**Crystals that contain titanium: volume per atom and density**

This entry recorded the volume per atom and density of 18 crystals that contain titanium. All values were calculated at the PET-OMat-S level with UPET.

```
crystal       structure  volume per atom (Å³)  density (g/cm³)
Ti2TaNi6Pt3        Pmm2                  13.2             12.7
TiCo2Hg         Heusler                  14.0             10.9
TiTaGe2            Cmmm                  16.7              9.3
HfTiPb2O6          P4mm                  13.9              8.8
TiNbMo2            Imm2                  16.5              8.4
TiNi4As2       P4_2/mnm                  12.9              7.9
Ti2Ru2CN          I-4m2                  11.9              7.6
Zr2Hf3Ti2Si5         C2                  17.7              7.5
TiNbAl2Ni4       P4/mmm                  13.1              6.8
TiV3Cr8           P-4m2                  12.8              6.7
ZrTi3NbN5          I4mm                  10.5              6.3
Ti3Al3Ru2          Pmm2                  15.1              5.9
Ti2Si3Ge             C2                  14.6              4.8
Ti3NbSi4           Pmm2                  15.3              4.7
SrCaZrTiO6         P4/n                  12.8              4.7
TiAl2Cu          Pmn2_1                  14.9              4.6
TiAl              P-3m1                  16.8              3.7
CaTiCuH6          F-43m                  11.0              2.6
```

The density ranged from 2.6 g/cm³ for CaTiCuH6 to 12.7 g/cm³ for Ti2TaNi6Pt3. In these data, the volume per atom did not follow the density in any recognisable way. For the densities, the mean atomic mass (in u) was divided by the volume per atom (in Å³), and the result was multiplied by 1.6605 to convert it to g/cm³. Averaged over the 3 crystals that contain nickel, the density was 9.1 g/cm³, and over the rest 6.4 g/cm³.